**Calculated maximum atomic spin moment and density of states near the Fermi level for sheets that contain iron**

Below are maximum atomic spin moment and density of states near the Fermi level of 11 sheets that contain iron. All values were calculated with PBE using GPAW. All geometries come from a prior relaxation with PBEsol.

```
crystal   max. spin moment of an atom (μB)  DOS within 0.2 eV of the Fermi level (states/eV per atom)
CdFePBr                               2.65                                                       0.41
FeICl                                 3.33                                                       0.85
FeRuBr6                               3.51                                                       1.15
ZnFePBr                               2.47                                                       0.48
VFeTe2S2                              0.41                                                       0.42
FeRuCS                                0.66                                                       0.91
FeRuSeC                               1.13                                                       0.84
MnFePBr                               2.38                                                       0.61
Fe2BiCl                               2.46                                                       0.45
FeRuTeC                               1.24                                                       0.81
MnFeTe2                               2.01                                                       0.61
```

The density of states near the Fermi level and the maximum atomic spin moment do not follow each other in any clear way here. The maximum atomic spin moment ranges from 0.41 μB for VFeTe2S2 to 3.51 μB for FeRuBr6.

Averaged over the 3 crystals that contain carbon, the maximum atomic spin moment is 1.01 μB. The remaining entries average 2.40 μB. Similar density of states near the Fermi level does not mean similar maximum atomic spin moment: FeICl and FeRuSeC have 0.85 states/eV per atom and 0.84 states/eV per atom, yet 3.33 μB and 1.13 μB.